Calculated volume per atom and band gap of crystals that contain oxygen

This section turns to 8 crystals that contain oxygen, whose volume per atom and band gap were computed with HISS as implemented in the unnamed plane-wave code and are listed in the table that follows.

<table>
<tr><th>crystal</th><th>volume per atom (Å³)</th><th>band gap (eV)</th></tr>
<tr><td>CaSiO3 (cubic perovskite)</td><td>8.97</td><td>7.32</td></tr>
<tr><td>MgO2 (Pa-3)</td><td>9.28</td><td>7.99</td></tr>
<tr><td>YAl3O6 (R3)</td><td>9.46</td><td>8.13</td></tr>
<tr><td>Cd2SiO4 (I4/mmm)</td><td>10.24</td><td>3.57</td></tr>
<tr><td>SrGeO3 (cubic perovskite)</td><td>10.75</td><td>3.39</td></tr>
<tr><td>GdGaO3 (C2/m)</td><td>12.71</td><td>5.74</td></tr>
<tr><td>VSnO2 (R-3m)</td><td>13.45</td><td>0.00</td></tr>
<tr><td>InCuO2 (R-3m)</td><td>13.47</td><td>2.68</td></tr>
</table>

Of all the crystals listed, InCuO2 shows the largest volume per atom (13.47 Å³), while the smallest volume per atom belongs to CaSiO3 (8.97 Å³). In most cases, a crystal whose volume per atom is larger than that of another has the smaller band gap of the two, though some pairs depart from this pattern. The comparison between YAl3O6 and CaSiO3 does not fit this picture. The volume per atom of YAl3O6 is 9.46 Å³, larger than the 8.97 Å³ of CaSiO3, but the band gap of YAl3O6 is larger, at 8.13 eV compared with 7.32 eV.